Calculated volume per atom and band gap for crystals of three elements

The values in the following table, the volume per atom and band gap of 12 crystals of three elements, were obtained from optB88-vdW calculations in CP2K. Unlike the other columns, the mean atomic mass is not calculated but taken from the chemical formula.

\begin{tabular}{lrrrr}
\hline
crystal & structure & mean atomic mass (u) & volume per atom (Å³) & band gap (eV) \\
\hline
SrCaN & P2/c & 47 & 26.38 & 0.00 \\
Zn3HgTe4 & P3m1 & 113 & 31.84 & 0.20 \\
HfTiO4 & R-3m & 48 & 10.02 & 1.55 \\
Sn2TeSe & R-3m & 111 & 31.46 & 0.00 \\
KCuF2 & P4/mmm & 35 & 15.40 & 0.00 \\
GeBi2Te4 & I-4m2 & 143 & 35.29 & 0.00 \\
NbAlTe4 & I222 & 105 & 36.56 & 0.46 \\
In2CdS4 & spinel & 67 & 24.09 & 0.86 \\
Hf5GeN8 & Pm & 77 & 15.23 & 1.28 \\
ZrTeSe & P3m1 & 99 & 28.94 & 0.00 \\
AlB7Sb8 & Pmm2 & 67 & 25.03 & 0.26 \\
MoSnTe4 & P2/m & 121 & 30.65 & 0.00 \\
\hline
\end{tabular}

At 36.56 Å³, the volume per atom of NbAlTe4 is the largest in the table. At the other end stands HfTiO4, whose volume per atom of 10.02 Å³ is the smallest. Crystals with a higher mean atomic mass tend to have a larger volume per atom as well. One exception is Hf5GeN8, which has a higher mean atomic mass than SrCaN (77 u against 47 u) but a smaller volume per atom (15.23 Å³ against 26.38 Å³). If we separate the 6 crystals that contain tellurium from the rest, their mean volume per atom is 32.46 Å³, compared with 19.36 Å³ for the rest.